## Results for point defects in crystals that contain carbon: calculated density of states near the Fermi level and distance to the site's neighbours

The table below lists the density of states near the Fermi level and distance to the site's neighbours of 17 point defects in crystals that contain carbon, calculated with PBE in the unnamed code.

| crystal | crystal structure | defect | DOS within 0.4 eV of the Fermi level (states/eV per atom) | mean distance to neighbours (Å) |
|---|---|---|---|---|
| Si2GeC | Pmn2_1 | 25% B | 0.09 | 2.02 |
| Si3Ge3Sn2C2 | Cm | B-doped, cell of 30 atoms | 0.12 | 1.98 |
| Si8GeC7 | Pm | 3.12% P | 0.12 | 1.87 |
| Si13C3 | Pm | 7.69% Sb | 0.20 | 2.55 |
| GePb3C2 | P3m1 | 5.56% B | 0.25 | 2.40 |
| Ta2NbCN2 | Pm | Hf-doped, cell of 36 atoms | 0.27 | 2.24 |
| Zr3Ta2C5 | R-3m | W-doped, cell of 30 atoms | 0.27 | 2.28 |
| Hf2TaNbC4 | C2/m | 12.5% Y | 0.29 | 2.39 |
| HfTa3C4 | Pm-3m | O-doped, cell of 32 atoms | 0.31 | 2.37 |
| MoSiC2 | P3m1 | 25% Nb | 0.32 | 2.12 |
| Hf6C5 | C2/m | 20% Cl | 0.32 | 2.55 |
| NbSiC2 | Cm | 12.5% Sb, +1.2% biaxial strain in the (11-20) plane | 0.32 | 2.13 |
| Nb2CN | R-3m | 7.14% Ti | 0.34 | 2.19 |
| WSiC2 | P3m1 | 16.7% Sc | 0.38 | 2.15 |
| Ti3NbAl2C2 | P3m1 | S-doped, cell of 32 atoms | 0.40 | 2.30 |
| LaNiC2 | Amm2 | Si-doped, cell of 32 atoms | 0.43 | 1.76 |
| NbV2C3 | P-3m1 | 25% W | 0.49 | 2.17 |

For the crystals listed, distance to the site's neighbours and density of states near the Fermi level appear to be unrelated, at least in any clear way. The mean distance to the site's neighbours is 2.44 Å for the 3 entries that contain hafnium and 2.15 Å for all other entries.